Calculated with PET-OMat-S in UPET, the Young's modulus, mean nearest-neighbour distance and bulk modulus of 11 crystals of space group C222 that contain germanium are set out below.

| crystal | Young's modulus (GPa) | mean nearest-neighbour distance (Å) | bulk modulus (GPa) |
|---|---|---|---|
| TiTaSi3Ge | 263.2 | 2.576 | 154.07 |
| TiVSi3Ge | 268.7 | 2.530 | 149.63 |
| TiNbSi3Ge | 263.1 | 2.577 | 150.36 |
| Ta2NbGe6 | 229.3 | 2.681 | 149.06 |
| ZrTiSi3Ge | 207.9 | 2.633 | 120.33 |
| TaNb2Ge6 | 229.2 | 2.683 | 145.69 |
| Ta3Si4Ge2 | 285.5 | 2.591 | 170.09 |
| ZrTi2VSi6Ge2 | 233.5 | 2.581 | 134.98 |
| Ti2TaVSi4Ge4 | 244.5 | 2.569 | 141.82 |
| Ti2NbGe6 | 192.0 | 2.669 | 121.76 |
| Si8GeSnC10 | 381.8 | 1.917 | 191.34 |

The Young's moduli and bulk moduli broadly rise together: crystals with a higher Young's modulus mostly show a higher bulk modulus. The tendency does not hold for ZrTi2VSi6Ge2 and TaNb2Ge6. Here the crystal with the higher Young's modulus, ZrTi2VSi6Ge2 (233.5 GPa against 229.2 GPa), has the lower bulk modulus (134.98 GPa against 145.69 GPa). Ti2TaVSi4Ge4 and Ta2NbGe6 likewise break the trend. The Young's modulus of Ti2TaVSi4Ge4 is higher, at 244.5 GPa compared with 229.3 GPa, whereas its bulk modulus is lower: 141.82 GPa against 149.06 GPa for Ta2NbGe6. Taking the 7 crystals that contain titanium separately gives a mean bulk modulus of 138.99 GPa, while the remaining crystals average 164.05 GPa.